**Crystals of space group Fm-3m and their calculated formation energy, lattice parameter a and band gap**

In this exercise we examine 8 crystals of space group Fm-3m. The table reports their formation energy, lattice parameter a and band gap, each calculated with MS2 as implemented in VASP.

```
crystal    formation energy (eV/atom)   a (Å)  band gap (eV)
Sr2VAlO6                       −3.032  7.5980           1.48
K2TaNbO6                       −2.665  8.0265           1.92
InAg6Sn                        −0.059  8.3162           0.00
Sr2TaAlO6                      −3.260  7.7839           3.83
InPd6Sn                        −0.528  7.9439           0.00
K2NiF6                         −2.317  8.0760           2.86
Sr2NbAlO6                      −3.136  7.8153           3.09
InCu6Sn                         0.002  7.5568           0.00
```

The band gap and the formation energy tend to move in opposite directions: where the band gap is larger, the formation energy is mostly lower. The tendency does not hold in every case. Compare K2NiF6 and Sr2VAlO6: the former has the larger band gap (2.86 eV against 1.48 eV), but its formation energy is higher (−2.317 eV/atom against −3.032 eV/atom).

Averaged over the 3 crystals that contain indium, the formation energy is −0.195 eV/atom. For the remaining crystals the mean is −2.882 eV/atom. The formation energy ranges from −3.260 eV/atom for Sr2TaAlO6 to 0.002 eV/atom for InCu6Sn. The formation energy decreases steadily along Sr2VAlO6 −3.032 eV/atom, Sr2NbAlO6 −3.136 eV/atom, Sr2TaAlO6 −3.260 eV/atom, where one element is replaced by the next one down its group.